What follows are 11 point defects in crystals that contain oxygen with their maximum gap near the Fermi level and maximum atomic spin moment. Every value comes from our own LDA calculations in VASP.

```
crystal     crystal structure                                                                 defect  max. gap near the Fermi level (eV)  max. spin moment of an atom (μB)
MgSiO3                   Pnma                                           Si vacancy, cell of 39 atoms                                 6.0                              0.38
Al2O3                    R-3c                                             Zn-doped, cell of 40 atoms                                 5.8                              0.13
Mg2TiGeO6                  R3                             Mg vacancy (site 1 of 2), cell of 39 atoms                                 3.2                              0.17
CaMoO4                 I4_1/a                                                                 25% Ta                                 3.1                              0.11
AlGaBi2O6                  R3                                             Ti-doped, cell of 40 atoms                                 2.7                              0.81
BaTiO3                   Amm2  Ti vacancy, +2.4% biaxial strain in the (001) plane, cell of 29 atoms                                 2.4                              0.33
Ba2CaMoO6                I4/m                                                                16.7% F                                 2.4                              0.67
ScAlGaInO6                 R3                                             Hg-doped, cell of 40 atoms                                 2.3                              0.19
LuAlO3                    R32                                                                16.7% P                                 1.8                              0.32
In2CdO4                spinel                                                                 25% Mg                                 1.4                              0.11
CdH2O2                      –                                                         7.14% P, sheet                                 1.3                              0.28
```

Of all the entries, the Si vacancy in MgSiO3 has the largest maximum gap near the Fermi level, at 6.0 eV, and CdH2O2 with 7.14% P has the smallest, at 1.3 eV. Knowing the maximum gap near the Fermi level of a crystal here does not tell you much about its maximum atomic spin moment.